# Table of electron affinity and minimum direct gap for sheets that contain chlorine

The table below gives electron affinity and minimum direct gap for 16 sheets that contain chlorine, all calculated with LDA using CP2K.

```json
[
  {"crystal": "AlClO", "form": "single layer", "electron affinity (eV)": 1.78, "minimum direct gap (eV)": 6.44},
  {"crystal": "MgCl2", "form": "2 layers", "electron affinity (eV)": 3.20, "minimum direct gap (eV)": 5.44},
  {"crystal": "Mg2ZnCl6", "form": "single layer", "electron affinity (eV)": 3.16, "minimum direct gap (eV)": 5.23},
  {"crystal": "MgZnCl4", "form": "single layer", "electron affinity (eV)": 3.40, "minimum direct gap (eV)": 4.78},
  {"crystal": "MgCdCl4", "form": "2 layers", "electron affinity (eV)": 4.20, "minimum direct gap (eV)": 4.00},
  {"crystal": "InCl3", "form": "single layer", "electron affinity (eV)": 4.39, "minimum direct gap (eV)": 3.88},
  {"crystal": "ZnCdBr2Cl2", "form": "single layer", "electron affinity (eV)": 3.88, "minimum direct gap (eV)": 3.60},
  {"crystal": "CdCl2", "form": "3 layers", "electron affinity (eV)": 4.67, "minimum direct gap (eV)": 3.44},
  {"crystal": "BiClO", "form": "single layer", "electron affinity (eV)": 5.18, "minimum direct gap (eV)": 3.27},
  {"crystal": "CdBiClO2", "form": "2 layers", "electron affinity (eV)": 4.20, "minimum direct gap (eV)": 3.02},
  {"crystal": "BiSbCl6", "form": "single layer", "electron affinity (eV)": 4.64, "minimum direct gap (eV)": 2.78},
  {"crystal": "ZnHgCl4", "form": "single layer", "electron affinity (eV)": 4.85, "minimum direct gap (eV)": 2.60},
  {"crystal": "ZrNCl", "form": "3 layers", "electron affinity (eV)": 5.05, "minimum direct gap (eV)": 2.09},
  {"crystal": "TiPbI3Cl3", "form": "single layer", "electron affinity (eV)": 5.22, "minimum direct gap (eV)": 1.23},
  {"crystal": "Bi2PICl2", "form": "2 layers", "electron affinity (eV)": 4.27, "minimum direct gap (eV)": 1.02},
  {"crystal": "ZrCl2", "form": "single layer", "electron affinity (eV)": 4.10, "minimum direct gap (eV)": 0.54}
]
```

Crystals with a larger electron affinity mostly have a smaller minimum direct gap, though not in every case. One case against the trend: for BiClO the electron affinity is 5.18 eV and the minimum direct gap is 3.27 eV, for ZrCl2 the electron affinity is 4.10 eV and the minimum direct gap is 0.54 eV. The larger electron affinity here comes with the larger minimum direct gap. Of the entries, 4 contain magnesium. Their mean minimum direct gap is 4.86 eV, while the other crystals come to 2.83 eV. Of all entries, AlClO has the largest minimum direct gap, at 6.44 eV, and ZrCl2 has the smallest, at 0.54 eV. I would not tell MgCdCl4 and Bi2PICl2 apart by electron affinity (4.20 eV and 4.27 eV), but their minimum direct gap values, 4.00 eV and 1.02 eV, differ clearly.